In this table, 11 magnesium vacancies appear with their maximum shift of a host atom, defect formation energy and outward shift of the neighbours. None of the numbers were measured. All were calculated with PBE in the unnamed plane-wave code.

```
crystal     crystal structure                                       defect  max. shift of a host atom (Å)  defect formation energy (eV)  mean outward shift of neighbours (Å)
Mg6BiSbAs2               Fmm2  Mg vacancy (10-fold site), cell of 29 atoms                            0.5                          1.03                                 -0.04
Li2Mg                    Cmcm                 Mg vacancy, cell of 35 atoms                            0.3                          0.51                                 -0.04
MgZnO2                   Cmmm                 Mg vacancy, cell of 31 atoms                            0.3                          7.95                                  0.23
MgS                      P3m1   Mg vacancy (site 3 of 8), cell of 63 atoms                            0.3                          5.80                                  0.22
MgZn2Te3                 Pmm2                 Mg vacancy, cell of 23 atoms                            0.3                          3.35                                 -0.20
MgCdSe2                  P3m1                 Mg vacancy, cell of 35 atoms                            0.2                          4.87                                 -0.03
MgZn3O4                    Cm   Mg vacancy (site 1 of 2), cell of 31 atoms                            0.2                          7.85                                  0.20
MgCuO3                    R-3                 Mg vacancy, cell of 39 atoms                            0.2                          7.26                                  0.06
YMgBiSb                P4/nmm                 Mg vacancy, cell of 31 atoms                            0.2                         -0.21                                 -0.10
La4Mg3Zn                Im-3m                 Mg vacancy, cell of 31 atoms                            0.1                          0.99                                 -0.08
MgTe                rock salt                 Mg vacancy, cell of 53 atoms                            0.1                          0.95                                  0.08
```

At the top end of the defect formation energy range stands the Mg vacancy in MgZnO2 with 7.95 eV. The bottom end is the Mg vacancy in YMgBiSb with -0.21 eV. Sorting by defect formation energy brings out a trend: the outward shift of the neighbours is mostly larger where the defect formation energy is higher, even if not in every case. Not every pair follows this. The Mg vacancy in MgZn2Te3 has a higher defect formation energy than the Mg vacancy in Li2Mg, 3.35 eV against 0.51 eV, yet its outward shift of the neighbours is smaller: -0.20 Å against -0.04 Å. The Mg vacancy in Mg6BiSbAs2 and the Mg vacancy in MgTe form a further exception. The defect formation energy of the Mg vacancy in Mg6BiSbAs2, 1.03 eV, is higher than the 0.95 eV of the Mg vacancy in MgTe, whereas the outward shift of the neighbours of the Mg vacancy in Mg6BiSbAs2, -0.04 Å, is smaller than the 0.08 Å of the Mg vacancy in MgTe. A mean defect formation energy of 7.69 eV is found for the 3 crystals that contain oxygen, and one of 2.16 eV for all others. For the defects, which are all neutral, energies are given relative to the pure elements as the source and sink of atoms.